### Point defects in crystals that contain lead: calculated change in volume per atom and distance to the site's neighbours

The table lists the change in volume per atom and distance to the site's neighbours of 7 point defects in crystals that contain lead. All values were calculated with r2SCAN in VASP.

```
crystal,crystal structure,defect,change in volume (%),mean distance to neighbours (Å)
PbO2,P4_2/mnm,"Al-doped, cell of 24 atoms",-4.613,1.9568
Pb2TeSe,Pm,"Au-doped, cell of 24 atoms",-2.021,2.9761
Zr5Pb3,P6_3/mcm,"Sn-doped, cell of 32 atoms",-0.310,3.1110
Mg4PbAs2P2,P4/mmm,"Si-doped, cell of 36 atoms",-0.002,3.1464
TlPbI3,Cmcm,"Sb-doped, cell of 30 atoms",0.101,3.1521
La3In8Pb,Pmmm,6.25% Cd,-0.253,3.3603
Au2Pb,cubic Laves,25% Bi,0.127,3.3729
```

In most cases, a larger distance to the site's neighbours goes with a larger change in volume per atom. La3In8Pb with 6.25% Cd runs against this tendency when compared with Si-doped Mg4PbAs2P2. Its distance to the site's neighbours is larger, with 3.3603 Å as opposed to 3.1464 Å. Its change in volume per atom, however, is smaller, with -0.253 % as opposed to -0.002 %. At 3.3729 Å, the distance to the site's neighbours of Au2Pb with 25% Bi is the largest in the set. At 1.9568 Å, that of Al-doped PbO2 is the smallest.